This table collects the linear thermal expansion coefficient at 300 K, Young's modulus and mean nearest-neighbour distance of 8 crystals of space group R-3m. Each value was calculated in VASP with PBEsol.

| crystal | linear thermal expansion at 300 K (×10⁻⁶/K) | Young's modulus (GPa) | mean nearest-neighbour distance (Å) |
|---|---|---|---|
| K4CdBi2 | 27.7 | 14 | 3.233 |
| MgPbSe2 | 17.3 | 78 | 2.837 |
| RbScS2 | 14.8 | 80 | 2.756 |
| LuY2B6 | 6.0 | 381 | 2.125 |
| NbMo2B6 | 6.4 | 428 | 1.948 |
| ZrV2B6 | 5.8 | 528 | 1.946 |
| ZrNb2B6 | 5.2 | 534 | 2.010 |
| ZrTa2B6 | 5.3 | 543 | 2.008 |

- Crystals with a higher Young's modulus tend to have a smaller linear thermal expansion coefficient at 300 K.
- NbMo2B6 and LuY2B6 run against this tendency. NbMo2B6 has the higher Young's modulus of the two (428 GPa and 381 GPa), while its linear thermal expansion coefficient at 300 K is larger (6.4 ×10⁻⁶/K and 6.0 ×10⁻⁶/K).
- When one element is exchanged for the next member further down its group, as in ZrV2B6 5.8 ×10⁻⁶/K, ZrNb2B6 5.2 ×10⁻⁶/K, ZrTa2B6 5.3 ×10⁻⁶/K, the linear thermal expansion coefficient at 300 K changes direction along the way.
- Of the crystals in the table, 5 contain boron. Their mean linear thermal expansion coefficient at 300 K is 5.7 ×10⁻⁶/K, against 19.9 ×10⁻⁶/K for the others.